This data set lists the ionisation energy and minimum direct gap of 8 sheets that contain bromine, all calculated with HSE06 in VASP. The geometries come from an earlier relaxation with PBE+D3(BJ) and were kept as they were for the present calculations.

| crystal | form | ionisation energy (eV) | minimum direct gap (eV) |
|---|---|---|---|
| SbBrO | 2 layers | 7.3 | 3.113 |
| GaCuBr4 | single layer | 6.3 | 1.847 |
| Nb3Br8 | 2 layers | 4.6 | 0.330 |
| LiCuBr2 | 4 layers | 6.7 | 3.667 |
| NbAlBr2N2 | single layer | 6.2 | 2.999 |
| NbIBrO | single layer | 6.1 | 1.891 |
| CdBr2 | single layer | 8.0 | 4.524 |
| AuBr | 2 layers | 6.0 | 2.703 |

Looking at the minimum direct gap and the ionisation energy side by side, the two tend to increase together: a larger minimum direct gap mostly comes with a higher ionisation energy. An example that runs the other way is AuBr, whose minimum direct gap of 2.703 eV is larger than the 1.847 eV of GaCuBr4, while its ionisation energy, 6.0 eV, is lower than the 6.3 eV found for GaCuBr4. Among the crystals listed, the highest ionisation energy belongs to CdBr2 (8.0 eV) and the lowest ionisation energy to Nb3Br8 (4.6 eV).